**Calculated Young's modulus and maximum zone-centre phonon frequency without LO shift of crystals of space group Cmm2 that contain oxygen**

This entry gives the calculated Young's modulus and maximum zone-centre phonon frequency without LO shift for 18 crystals of space group Cmm2 that contain oxygen, obtained with MACE-MPA-0 in MACE 0.3.16.

| crystal | Young's modulus (GPa) | max. phonon at Γ, no LO shift (cm⁻¹) |
|---|---|---|
| Ba2CaTi3O9 | 116.7 | 765.1 |
| Hf2SiSnO8 | 271.8 | 791.2 |
| Hf2VIrO8 | 213.6 | 705.4 |
| HfTi2NbO8 | 207.1 | 684.2 |
| Si2GeSnO8 | 357.6 | 868.3 |
| Hf2NbVO8 | 219.5 | 746.0 |
| Hf2NbIrO8 | 207.1 | 699.6 |
| Ba3HfTi2O9 | 200.6 | 745.1 |
| Mg2TaSb3O12 | 233.5 | 793.3 |
| Hf2GeSnO8 | 249.1 | 756.5 |
| ZrSiSn2O8 | 261.3 | 773.7 |
| SiGeSn2O8 | 291.1 | 800.2 |
| HfGeSn2O8 | 247.7 | 750.2 |
| ZrSi2GeO8 | 346.4 | 869.9 |
| Mg2Sb3AsO12 | 246.2 | 763.6 |
| Zr2HfSiO8 | 263.7 | 775.9 |
| HfTiNb2O8 | 196.6 | 607.8 |
| ScHf2NbO8 | 237.9 | 760.2 |

The Young's modulus and the maximum zone-centre phonon frequency without LO shift mostly rise together: a higher Young's modulus usually comes with a higher maximum zone-centre phonon frequency without LO shift. Against the trend, the maximum zone-centre phonon frequency without LO shift of Hf2VIrO8 is lower than that of Ba2CaTi3O9, 705.4 cm⁻¹ against 765.1 cm⁻¹, although its Young's modulus is higher, 213.6 GPa against 116.7 GPa. The tendency fails for Hf2GeSnO8 and Mg2TaSb3O12 too. Here Hf2GeSnO8 has the higher Young's modulus, 249.1 GPa against 233.5 GPa, but its maximum zone-centre phonon frequency without LO shift (756.5 cm⁻¹) is lower than that of Mg2TaSb3O12 (793.3 cm⁻¹). The maximum zone-centre phonon frequency without LO shift ranges from 607.8 cm⁻¹ for HfTiNb2O8 to 869.9 cm⁻¹ for ZrSi2GeO8. Averaged over the 5 crystals that contain niobium, the maximum zone-centre phonon frequency without LO shift is 699.6 cm⁻¹. The remaining crystals average 781.4 cm⁻¹.